### Densities of states near the Fermi level for a set of crystals that contain phosphorus

For 18 crystals that contain phosphorus, we calculated densities of states near the Fermi level with WC, using FLEUR. The results are given in the following table. Structural relaxation had been done separately, with PBE, prior to the calculations reported here. Only the mean atomic mass is not a calculated quantity here. It is fixed by the formula.

| crystal | structure | mean atomic mass (u) | DOS within 0.2 eV of the Fermi level (states/eV per atom) |
|---|---|---|---|
| ScP | rock salt | 37.97 | 0.130 |
| AsP4 | I4/mmm | 39.76 | 0.375 |
| Al2AsP | R-3m | 39.96 | 0.324 |
| CrP | Pnma | 41.48 | 0.878 |
| MnNiP | P-62m | 48.20 | 0.640 |
| Y4PS3 | Pm-3m | 60.35 | 0.366 |
| NbP | zinc blende | 61.94 | 1.107 |
| NbP | NiAs type | 61.94 | 0.424 |
| GaSbP2 | P3m1 | 63.36 | 0.351 |
| MoP | WC type | 63.46 | 0.404 |
| CoCuSbP | P3m1 | 68.80 | 0.535 |
| TaNb2P3 | Immm | 76.61 | 0.681 |
| LaPd2P2 | I4/mmm | 82.74 | 0.313 |
| MnAuP | P-62m | 94.29 | 0.813 |
| Lu2PN | P4/mmm | 98.73 | 0.075 |
| Hf4P3C | Pmmm | 102.36 | 0.371 |
| TaP | WC type | 105.96 | 0.152 |
| InPt5P | P4/mmm | 160.17 | 0.196 |

The highest density of states near the Fermi level in the table belongs to NbP (zinc blende), at 1.107 states/eV per atom, and the lowest to Lu2PN, at 0.075 states/eV per atom. The density of states near the Fermi level does not follow the mean atomic mass in any evident way for this set of crystals. If the table is split into the 3 crystals that contain niobium and the remainder, the mean density of states near the Fermi level is 0.737 states/eV per atom in the first group and 0.395 states/eV per atom in the second.